The table lists effective electron mass and volume per atom for 14 crystals that contain lithium. All values were calculated at the PBE level with Quantum ESPRESSO.

```
crystal     structure  electron mass (mₑ)  volume per atom (Å³)
SrLiB3S6           Cc                 1.9                  21.8
NaLiBi2F12       R-3m                 1.1                  19.0
LiBS2           I-42d                 0.4                  14.9
LiYO2          P2_1/c                 0.5                  13.2
Na3LiH4         Pm-3m                 0.6                  12.8
NaLiTa2O6        Amm2                 0.5                  12.6
Li2BiSbO6          R3                 0.5                  12.5
Li2NiP2O7        Imma                 4.7                  12.4
CaLiAlF6        P-31c                 0.6                  12.1
LiCNO             R3m                 0.7                  11.4
Li2CuMo2O8        P-1                 1.4                  11.3
Li2NbAsO6          R3                 1.1                  10.7
LiScN2O7           C2                 1.2                  10.3
Li4SiO4          Cmcm                 0.6                   9.2
```

Volume per atom ranges from 9.2 Å³ for Li4SiO4 to 21.8 Å³ for SrLiB3S6. There is no evident relation between volume per atom and effective electron mass among these crystals. Li2BiSbO6 and Li2NiP2O7 have nearly the same volume per atom (12.5 Å³ and 12.4 Å³) but clearly different effective electron mass (0.5 mₑ and 4.7 mₑ). Mean volume per atom: 11.5 Å³ for the 9 crystals that contain oxygen, 16.1 Å³ for the rest. Densities from PBE are usually slightly too low, because its volumes are slightly larger than measured. Whether each crystal can be synthesised is not determined by calculations of this kind, and some of them are hypothetical.